Below, 7 point defects in crystals that contain cadmium with their distance to the site's neighbours and change in volume per atom, each value calculated at the AM05 level in SIESTA.

```
crystal    crystal structure                                                              defect  mean distance to neighbours (Å)  change in volume (%)
CsCdF3                  R-3m   Ba-doped, +3% biaxial strain in the (111) plane, cell of 40 atoms                            3.002                 0.318
Mg4CdAg5              P4/mmm                                                              25% In                            2.957                 2.171
Li2CdPd              Heusler                                                            12.5% In                            2.705                 0.425
CdS              zinc blende                                          Se-doped, cell of 32 atoms                            2.634                 0.835
Li2ZnCdP2                R3m  Pd-doped, +2% biaxial strain in the (0001) plane, cell of 24 atoms                            2.495                -0.626
Sr3CdF8                Pm-3m                                          Ca-doped, cell of 48 atoms                            2.420                 0.201
CdO                rock salt                                                            12.5% Cr                            2.081                -2.151
```

- Change in volume per atom ranges from -2.151 % for CdO with 12.5% Cr to 2.171 % for Mg4CdAg5 with 25% In.
- Distance to the site's neighbours tends to follow change in volume per atom: the entries with a larger change in volume per atom mostly show a larger distance to the site's neighbours.
- The tendency breaks for Se-doped CdS and Ba-doped CsCdF3. Although the change in volume per atom of Se-doped CdS (0.835 %) is larger than that of Ba-doped CsCdF3 (0.318 %), the distance to the site's neighbours of Se-doped CdS (2.634 Å) is smaller than that of Ba-doped CsCdF3 (3.002 Å).